# Results for crystals of three elements, mean nearest-neighbour distance, formation energy and density

Below you'll find mean nearest-neighbour distance, formation energy and density of 19 crystals of three elements, as calculated with MACE-MPA-0+D3(BJ) in MACE. Mean atomic mass in the table comes from the formula, not from the calculations.

\begin{tabular}{lrrrr}
\hline
crystal & mean nearest-neighbour distance (Å) & mean atomic mass (u) & formation energy (eV/atom) & density (g/cm³) \\
\hline
Na3S2O (P3) & 2.0827 & 24.85 & -1.136 & 2.2 \\
Al4CO4 (Cmc2\_1) & 1.8027 & 20.44 & -2.430 & 2.8 \\
MgTiO3 (P4mm) & 1.8877 & 24.03 & -2.911 & 3.2 \\
ScHO2 (P2\_1/m) & 1.5454 & 19.49 & -2.811 & 3.6 \\
Al2TeSe (P3m1) & 2.5362 & 65.13 & -0.453 & 3.9 \\
MgZnSe2 (P6\_3mc) & 2.4879 & 61.91 & -0.956 & 4.2 \\
GaAlN2 (P-4m2) & 1.9072 & 31.18 & -1.085 & 4.7 \\
MgZn3O4 (Cm) & 1.9790 & 35.56 & -1.895 & 4.9 \\
La2I3Cl3 (Amm2) & 3.0156 & 95.61 & -2.267 & 5.0 \\
Zn4Se3S (R3m) & 2.4068 & 66.31 & -0.725 & 5.0 \\
AlGa2N3 (I-4m2) & 1.9201 & 34.74 & -0.932 & 5.2 \\
In2Se2S (P3m1) & 2.6648 & 83.93 & -0.567 & 5.6 \\
SnSO (P2\_13) & 2.2904 & 55.59 & -1.073 & 6.0 \\
Mo3Te2S4 (Cm) & 2.4760 & 74.59 & -0.712 & 6.4 \\
GeSn3O8 (C2/m) & 1.9763 & 46.40 & -1.901 & 6.6 \\
Ce3TiO8 (C2/m) & 2.1970 & 49.68 & -3.431 & 6.7 \\
SrHfO3 (Cmcm) & 2.1831 & 62.82 & -3.649 & 7.6 \\
TaCuO3 (R-3c) & 2.0063 & 58.50 & -2.146 & 8.7 \\
LuTaO4 (Immm) & 2.0044 & 69.99 & -3.448 & 9.1 \\
\hline
\end{tabular}

For ScHO2 the mean nearest-neighbour distance is 1.5454 Å, the smallest in the set, whereas La2I3Cl3 reaches 3.0156 Å, the largest. Mostly, the crystals with a higher mean atomic mass also show a larger mean nearest-neighbour distance. Against the tendency, LuTaO4 and SnSO stand the other way round in mean nearest-neighbour distance: LuTaO4 has the higher mean atomic mass (69.99 u vs. 55.59 u), but a mean nearest-neighbour distance of 2.0044 Å, which is smaller than 2.2904 Å.